**Computed volume per atom, density and minimum optical phonon frequency, crystals that contain mercury**

The table below gives calculated volume per atom, density and minimum optical phonon frequency for 9 crystals that contain mercury, obtained with PBEsol as implemented in SIESTA 5.4.2. The mean atomic mass is not a calculated result. It follows directly from the chemical formula.

| crystal | structure | volume per atom (Å³) | mean atomic mass (u) | density (g/cm³) | min. optical phonon at Γ (cm⁻¹) |
|---|---|---|---|---|---|
| LiHgC12 | P6/mmm | 11.552 | 25.1 | 3.611 | 16.34 |
| MgZn2HgO4 | P3m1 | 12.900 | 52.5 | 6.752 | -36.90 |
| ZnHg2S3 | P3m1 | 22.949 | 93.8 | 6.787 | 23.31 |
| CdHg3TeS3 | P3m1 | 27.637 | 117.2 | 7.045 | 15.02 |
| Hg2TeSe | P-4m2 | 32.544 | 151.9 | 7.753 | 13.61 |
| Hg4Se3S | P3m1 | 28.413 | 133.9 | 7.827 | 15.69 |
| KGaHg2 | F-43m | 23.326 | 127.5 | 9.076 | 67.13 |
| HgPtPb4 | I422 | 25.629 | 204.1 | 13.223 | 34.04 |
| Au3Hg2 | C2/m | 17.784 | 198.4 | 18.527 | 68.19 |

On the whole, minimum optical phonon frequency and density rise together: where the minimum optical phonon frequency is higher, the density tends to be higher as well. LiHgC12 and Hg2TeSe go against this tendency. The minimum optical phonon frequency of LiHgC12 is higher (16.34 cm⁻¹ compared with 13.61 cm⁻¹), but its density, at 3.611 g/cm³, is lower than the 7.753 g/cm³ of Hg2TeSe. ZnHg2S3 is a further exception: its minimum optical phonon frequency of 23.31 cm⁻¹ is higher than the 15.69 cm⁻¹ of Hg4Se3S, yet its density of 6.787 g/cm³ is lower than that of Hg4Se3S (7.827 g/cm³). Across the set, minimum optical phonon frequency ranges from -36.90 cm⁻¹ for MgZn2HgO4 to 68.19 cm⁻¹ for Au3Hg2.

Where a phonon frequency in the table is negative, it should be read as an imaginary frequency, and the structure is then not stable as it stands.